Table of density and mean nearest-neighbour distance for crystals of space group C2 that contain phosphorus

The following density and mean nearest-neighbour distance of 12 crystals of space group C2 that contain phosphorus were calculated with UPET 0.3.1 at the PET-OMat-S+D3(BJ) level. The formula alone fixes the mean atomic mass, so this column is not a computed result.

| crystal | density (g/cm³) | mean nearest-neighbour distance (Å) | mean atomic mass (u) |
|---|---|---|---|
| Cs2BiPO4 | 5.2 | 2.14 | 71 |
| AuAsP2Se7 | 5.1 | 2.25 | 81 |
| Hf3Si3P8 | 5.3 | 2.34 | 62 |
| Cu2Ag4AsPSe8 | 5.8 | 2.40 | 81 |
| Cd2Ge2AsP3 | 4.9 | 2.40 | 67 |
| AlGa2In2P5 | 4.1 | 2.40 | 55 |
| Ga2In3P5 | 4.6 | 2.42 | 64 |
| Ga6Sb2AsP3 | 4.9 | 2.44 | 69 |
| Cd2As3P | 5.5 | 2.44 | 80 |
| TaNbP2 | 9.0 | 2.51 | 84 |
| TaNb3P4 | 7.8 | 2.52 | 73 |
| Cd2Sn2AsP3 | 5.0 | 2.54 | 79 |

Where the density is higher, the mean atomic mass is mostly higher too. Compare TaNb3P4 with AuAsP2Se7: the density is 7.8 g/cm³ against 5.1 g/cm³, while the mean atomic mass is 73 u against 81 u, so the mean atomic mass of TaNb3P4 is lower despite its higher density. More room per atom makes AuAsP2Se7 less dense than TaNb3P4 even though its atoms are heavier. The volumes per atom are 26.314 Å³ and 15.576 Å³, and density is the mean atomic mass divided by the volume per atom. The density ranges from 4.1 g/cm³ for AlGa2In2P5 to 9.0 g/cm³ for TaNbP2. Averaged over the 3 crystals that contain gallium, the density is 4.5 g/cm³, compared with 6.0 g/cm³ for the rest.